# Crystals of space group P-3m1 compared by Fermi velocity and density of states near the Fermi level

Below are calculated values of Fermi velocity and density of states near the Fermi level for 12 crystals of space group P-3m1. The calculations used LDA in SIESTA 5.4.2. Before these calculations, each structure had been relaxed with PBE. The mean atomic mass is not a calculated result. It follows from the formula.

| crystal | mean Fermi velocity (×10⁵ m/s) | mean atomic mass (u) | DOS within 0.2 eV of the Fermi level (states/eV per atom) |
|---|---|---|---|
| NiPd | 1.914 | 82.56 | 2.1 |
| VCuS2 | 1.368 | 44.65 | 1.0 |
| CoAg | 4.390 | 83.40 | 0.6 |
| TiCuS2 | 3.261 | 43.88 | 0.6 |
| CoCu | 4.183 | 61.24 | 0.6 |
| NiCu2Ag | 5.073 | 73.41 | 0.6 |
| MnZnTe2 | 3.695 | 93.88 | 0.5 |
| TaVN2 | 2.866 | 64.98 | 0.4 |
| TaWN2 | 6.079 | 98.20 | 0.4 |
| TaMoN2 | 6.122 | 76.23 | 0.4 |
| CuAuSn2 | 11.407 | 124.48 | 0.3 |
| TaAlN2 | 5.133 | 58.99 | 0.2 |

The Fermi velocity ranges from 1.368 ×10⁵ m/s for VCuS2 to 11.407 ×10⁵ m/s for CuAuSn2. A higher density of states near the Fermi level usually goes with a lower Fermi velocity here. This is a tendency, not a strict rule. NiCu2Ag and TaVN2 do not fit the tendency. The density of states near the Fermi level is 0.6 states/eV per atom for NiCu2Ag and 0.4 states/eV per atom for TaVN2. The Fermi velocity is 5.073 ×10⁵ m/s for NiCu2Ag and 2.866 ×10⁵ m/s for TaVN2, so the Fermi velocity of NiCu2Ag is higher.